## Table of work function and density of states near the Fermi level for films with (010) faces

Each row holds one of 11 films with (010) faces. The columns give the work function and density of states near the Fermi level, calculated with r2SCAN in GPAW. The crystal structures had been relaxed with PBEsol before these calculations.

<table>
<tr><th>crystal</th><th>crystal structure</th><th>film</th><th>work function (eV)</th><th>DOS within 0.2 eV of the Fermi level (states/eV per atom)</th></tr>
<tr><td>ZrTiSi2(010)</td><td>P2_1/m</td><td>7.4 Å</td><td>3.7</td><td>0.510</td></tr>
<tr><td>TiTaSi2(010)</td><td>–</td><td>8 Å, Ta at the surface</td><td>3.9</td><td>0.630</td></tr>
<tr><td>TaAl2Pt(010)</td><td>Pmc2_1</td><td>5.7 Å</td><td>4.0</td><td>0.995</td></tr>
<tr><td>TiTaSi4(010)</td><td>P2/c</td><td>8.6 Å</td><td>4.2</td><td>0.576</td></tr>
<tr><td>PdBi2(010)</td><td>C2/m</td><td>6.4 Å</td><td>4.2</td><td>0.523</td></tr>
<tr><td>Nb2AsP(010)</td><td>Imm2</td><td>5.1 Å</td><td>4.5</td><td>0.781</td></tr>
<tr><td>HfTiSi4(010)</td><td>Amm2</td><td>7.2 Å</td><td>4.6</td><td>0.600</td></tr>
<tr><td>WSiGe(010)</td><td>Pmmn</td><td>8.0 Å</td><td>4.6</td><td>0.569</td></tr>
<tr><td>Ta2WMo3(010)</td><td>–</td><td>14 Å, W at the surface</td><td>4.7</td><td>0.614</td></tr>
<tr><td>WMo(010)</td><td>Cmmm</td><td>11.1 Å</td><td>4.7</td><td>0.669</td></tr>
<tr><td>PdPtSiGe(010)</td><td>P2_1/m</td><td>7.2 Å</td><td>4.8</td><td>0.414</td></tr>
</table>

The highest density of states near the Fermi level in the table belongs to TaAl2Pt(010), at 0.995 states/eV per atom. The lowest belongs to PdPtSiGe(010), at 0.414 states/eV per atom. The density of states near the Fermi level varies without a clear pattern when the crystals are compared by work function. For the 6 crystals that contain silicon, the density of states near the Fermi level averages 0.550 states/eV per atom. For all others it averages 0.716 states/eV per atom.